Electron mean free path at 300 K, volume per atom and density of states near the Fermi level of crystals that contain palladium

For 13 crystals that contain palladium, we compute the electron mean free path at 300 K, volume per atom and density of states near the Fermi level with r2SCAN, using the unnamed plane-wave code, and collect the results in the table below.

<table>
<tr><th>crystal</th><th>structure</th><th>electron mean free path at 300 K (nm)</th><th>volume per atom (Å³)</th><th>DOS within 0.2 eV of the Fermi level (states/eV per atom)</th></tr>
<tr><td>LiPd</td><td>WC type</td><td>40.98</td><td>13.7</td><td>0.3</td></tr>
<tr><td>Li2PdH2</td><td>I4/mmm</td><td>37.24</td><td>9.8</td><td>0.1</td></tr>
<tr><td>Cu3Pd</td><td>Cu3Au type</td><td>32.73</td><td>12.4</td><td>0.4</td></tr>
<tr><td>Ni2Pd2SiGe</td><td>P4mm</td><td>26.53</td><td>13.0</td><td>0.1</td></tr>
<tr><td>InAuPd2</td><td>P4/mmm</td><td>24.61</td><td>16.6</td><td>0.2</td></tr>
<tr><td>In4NiPd</td><td>P4/mmm</td><td>15.68</td><td>20.7</td><td>0.4</td></tr>
<tr><td>PdPtSi2</td><td>Pmc2_1</td><td>8.09</td><td>14.9</td><td>0.3</td></tr>
<tr><td>PdPtSiGe</td><td>Pmn2_1</td><td>7.79</td><td>15.6</td><td>0.2</td></tr>
<tr><td>AuPdSn4</td><td>P4/mmm</td><td>7.28</td><td>23.9</td><td>0.4</td></tr>
<tr><td>Nb2Pd</td><td>P4/nmm</td><td>5.66</td><td>17.0</td><td>0.8</td></tr>
<tr><td>Nb3Pd</td><td>Cmmm</td><td>4.77</td><td>17.1</td><td>0.8</td></tr>
<tr><td>PdRh2</td><td>Immm</td><td>4.24</td><td>14.1</td><td>1.7</td></tr>
<tr><td>PdSe</td><td>NiAs type</td><td>4.08</td><td>18.4</td><td>0.5</td></tr>
</table>

The longest electron mean free path at 300 K we find is that of LiPd, 40.98 nm, and the shortest electron mean free path at 300 K is that of PdSe, 4.08 nm. Crystals with a higher density of states near the Fermi level tend to have a shorter electron mean free path at 300 K. Compared with PdPtSiGe, Cu3Pd goes against the trend. It has a higher density of states near the Fermi level, 0.4 states/eV per atom instead of 0.2 states/eV per atom, and still its electron mean free path at 300 K of 32.73 nm is longer than the 7.79 nm of PdPtSiGe.